# Crystals that contain thallium, calculated minimum optical phonon frequency, maximum zone-centre phonon frequency without LO shift, mean nearest-neighbour distance and formation energy

Entries: 14 crystals that contain thallium. For each, minimum optical phonon frequency, maximum zone-centre phonon frequency without LO shift, mean nearest-neighbour distance and formation energy as calculated with PBEsol (VASP 6.6.1).

```
crystal      structure  min. optical phonon at Γ (cm⁻¹)  max. phonon at Γ, no LO shift (cm⁻¹)  mean nearest-neighbour distance (Å)  formation energy (eV/atom)
TlTcO4          I4_1/a                             41.1                                 902.5                                1.902                      -1.431
TlNiSb2          P-4m2                             47.0                                 280.8                                2.555                       0.138
KIn2TlC2         P-6m2                             33.2                                 501.0                                2.550                       0.847
Ca3TlN           Pm-3m                             89.2                                 282.7                                2.642                      -0.719
Tl2SnAs2S6         P-3                             34.1                                 384.4                                2.453                      -0.311
Tl3Br2Cl         P-6m2                             26.1                                 143.4                                3.225                      -0.898
InTlSbN           P3m1                             28.0                                 490.8                                2.385                       0.225
Li2TlCd          F-43m                            109.3                                 301.9                                2.919                      -0.270
TlPbBrCl2         Pmma                            -39.6                                 207.6                                2.942                      -0.979
CaTl3       Cu3Au type                             52.3                                 143.7                                3.370                      -0.280
NaTlSb2Se4        C2/m                             47.3                                 176.8                                2.863                      -0.485
LaTl3       Cu3Au type                             58.3                                 114.5                                3.389                      -0.403
Tl3I2Br         P4/mmm                             16.4                                  97.7                                3.500                      -0.774
Tl2BiSbS4         C2/m                             39.2                                 238.6                                2.857                      -0.382
```

Range of minimum optical phonon frequency: from -39.6 cm⁻¹ for TlPbBrCl2 to 109.3 cm⁻¹ for Li2TlCd. Minimum optical phonon frequency and formation energy show no consistent trend here.

The phonon frequencies are tabulated below, with imaginary frequencies written as negative numbers. A structure with one or more of these is not stable in this form.